### Calculated electron affinity, ionisation energy, minimum direct gap and surface energy of films that contain zinc

The table below gives the electron affinity, ionisation energy, minimum direct gap and surface energy of 12 films that contain zinc. All values come from PBE calculations carried out in CP2K 2026.2.

```
crystal,crystal structure,film,electron affinity (eV),ionisation energy (eV),minimum direct gap (eV),surface energy (J/m²)
ZnGeP2(110),I-42d,5.8 Å,5.2,5.52,0.5,0.8
ZnP2(001),P2_1/c,3.7 Å,4.6,5.44,0.9,0.5
ZnHgSe2(11-20),R3m,8.5 Å,4.6,5.62,1.1,0.2
MgZn2CdO4(11-20),P3m1,8.4 Å,4.6,5.68,1.1,0.8
ZnGeN2(100),Pna2_1,5.5 Å,4.2,5.67,1.5,1.4
Zn2SeS(10-10),P6_3mc,10.3 Å,4.0,5.60,1.6,0.4
ZnAlInS4(11-20),R3m,4.0 Å,4.1,5.75,1.6,0.2
MgZn3O4(010),Cm,8.2 Å,4.3,5.98,1.7,1.0
Zn6Se5S(010),Cm,12.1 Å,4.0,5.77,1.7,0.3
Mg3Zn2O5(010),Immm,8.6 Å,2.8,5.19,2.4,0.8
Mg3ZnO4(110),P4/mmm,6.4 Å,2.6,4.78,2.8,0.8
ZnF2(001),rutile,7.9 Å,4.2,7.74,3.7,0.6
```

A larger electron affinity tends to go with a smaller minimum direct gap in this table. Compare ZnF2(001) with Zn2SeS(10-10). The electron affinity of ZnF2(001) is larger (4.2 eV against 4.0 eV), while its minimum direct gap is larger (3.7 eV against 1.6 eV). The minimum direct gap spans a range from 0.5 eV for ZnGeP2(110) to 3.7 eV for ZnF2(001).